## Calculated maximum zone-centre phonon frequency without LO shift, longitudinal speed of sound and bulk modulus in crystals of three elements

This table covers 13 crystals of three elements. For each crystal it gives maximum zone-centre phonon frequency without LO shift, longitudinal speed of sound and bulk modulus, as calculated with SevenNet-l3i5+D3(BJ) in SevenNet.

```
crystal           structure  max. phonon at Γ, no LO shift (cm⁻¹)  longitudinal speed of sound (km/s)  bulk modulus (GPa)
Zn3HgTe4               P3m1                                181.47                                3.23                46.0
GaIn2Sb3                 Cc                                197.95                                3.26                41.6
Na3Ag2Cl5              C2/m                                198.54                                3.79                35.3
Na5Cl4F              I4/mmm                                245.28                                4.53                26.4
Cs3CdCl5             I4/mcm                                267.17                                2.45                12.4
Li2BiCl5               I4/m                                488.25                                3.20                21.9
Mg4NiO5                C2/m                                555.49                                8.59               168.3
GaInN2                P-4m2                                609.82                                6.07               152.7
Sc4InN5                C2/m                                622.91                                8.37               202.8
MgTiO3     cubic perovskite                                638.91                                9.19               188.7
Al3InO6                  R3                                712.21                                8.39               209.0
ZnSiO3                 Imm2                                846.33                                7.50               189.3
ZnSiO3                   Cm                               1003.32                                6.29               121.2
```

The maximum zone-centre phonon frequency without LO shift ranges from 181.47 cm⁻¹ for Zn3HgTe4 to 1003.32 cm⁻¹ for ZnSiO3 (Cm). A higher maximum zone-centre phonon frequency without LO shift mostly goes with a higher longitudinal speed of sound. This is a tendency, not a strict rule.

Compare ZnSiO3 (Cm) with Mg4NiO5. The maximum zone-centre phonon frequency without LO shift of ZnSiO3 (Cm) is higher: 1003.32 cm⁻¹ against 555.49 cm⁻¹. The longitudinal speed of sound of ZnSiO3 (Cm) is lower: 6.29 km/s against 8.59 km/s. The mean maximum zone-centre phonon frequency without LO shift is 751.25 cm⁻¹ for crystals that contain oxygen. There are 5 of them. The remaining crystals average 351.42 cm⁻¹.